# Calculated band gap, density and lattice parameter c for crystals with the wurtzite structure

Each row below is one of 10 crystals with the wurtzite structure, with its band gap, density and lattice parameter c as calculated by SIESTA 5.4.2 using PBEsol+D3. As is usual for PBEsol+D3, the calculated band gaps are likely somewhat smaller than measured ones.

```
crystal  band gap (eV)  density (g/cm³)  c (Å)
SiC               2.13            3.196  5.061
CdO               0.00            6.607  5.550
InN               0.00            6.840  5.737
AlP               1.83            2.351  6.353
BeTe              2.76            5.269  6.471
CdS               1.36            4.948  6.638
CdSe              0.78            5.763  6.934
InAs              0.00            5.590  7.054
AgI               1.54            6.040  7.178
HgTe              0.00            8.049  7.418
```

The density mostly runs against the band gap: when the band gap is larger, the density is usually lower. An example that goes the other way: the band gap of BeTe (2.76 eV) is larger than that of AlP (1.83 eV), and still BeTe has a higher density, 5.269 g/cm³ compared with 2.351 g/cm³.

In the series CdO 6.607 g/cm³, CdS 4.948 g/cm³, CdSe 5.763 g/cm³, only one element changes, moving down its group, but the density does not move in one direction throughout. The highest density in this set belongs to HgTe (8.049 g/cm³). The lowest belongs to AlP (2.351 g/cm³).